## Films that contain magnesium and their calculated mean nearest-neighbour distance and surface energy

The mean nearest-neighbour distance and surface energy of the 9 films that contain magnesium in the following table are calculated values, obtained with MACE-MPA-0 as implemented in MACE.

```
crystal          crystal structure    film  mean nearest-neighbour distance (Å)  surface energy (J/m²)
MgZn3O4(010)                  Amm2   3.9 Å                                1.961                  2.336
SrMgO2(001)                   Pnma  17.1 Å                                2.126                  1.045
MgZn2CdO4(010)                  Cm   6.6 Å                                1.965                  0.855
MgSiO3(11-20)                  R3c   7.3 Å                                1.740                  0.839
MgZn4S5(100)                   I-4  12.8 Å                                2.288                  0.832
MgO(0001)                 P6_3/mmc  10.6 Å                                2.018                  0.763
MgIn(110)                   P4/mmm   6.9 Å                                3.161                  0.504
MgCdSe2(11-20)                R-3m   3.9 Å                                2.579                  0.318
MgCd2Te3(11-20)               P3m1   4.7 Å                                2.770                  0.189
```

The mean nearest-neighbour distance and the surface energy tend to move in opposite directions: where the mean nearest-neighbour distance is larger, the surface energy is mostly lower. The tendency does not hold for every pair. SrMgO2(001) has the larger mean nearest-neighbour distance (2.126 Å against 1.740 Å for MgSiO3(11-20)), yet its surface energy of 1.045 J/m² is higher than that of MgSiO3(11-20), at 0.839 J/m².